The following table lists 8 crystals of space group P6_3/mmc together with their volume per atom and density, values that were obtained from PBE calculations carried out in VASP 6.6.1. The mean atomic mass requires no calculation, since it is fixed by the chemical formula alone.

| crystal | mean atomic mass (u) | volume per atom (Å³) | density (g/cm³) |
|---|---|---|---|
| Hf3B | 137 | 17.5 | 12.93 |
| TaV3 | 83 | 15.1 | 9.15 |
| Os3N | 146 | 13.4 | 18.06 |
| NiCu2 | 62 | 11.5 | 8.93 |
| TiO3 | 24 | 8.3 | 4.79 |
| Si3Pb | 73 | 21.1 | 5.75 |
| N | 14 | 27.6 | 0.84 |
| NaTaO | 73 | 20.0 | 6.10 |

The highest density in the table is found for Os3N, namely 18.06 g/cm³, and the lowest for N, namely 0.84 g/cm³. In most cases, a crystal whose density is higher than that of another also has the higher mean atomic mass of the two, though some pairs depart from this pattern. NiCu2 runs against this tendency: its density of 8.93 g/cm³ is higher than that of Si3Pb (5.75 g/cm³), yet its mean atomic mass, 62 u, is lower than the 73 u found for Si3Pb. The atoms of Si3Pb are heavier than those of NiCu2, yet Si3Pb is the less dense of the two. The explanation lies in the volume per atom, which amounts to 21.1 Å³ in Si3Pb as against 11.5 Å³ in NiCu2. Measured volumes are, as a rule, slightly smaller than those from PBE, and measured densities accordingly slightly higher.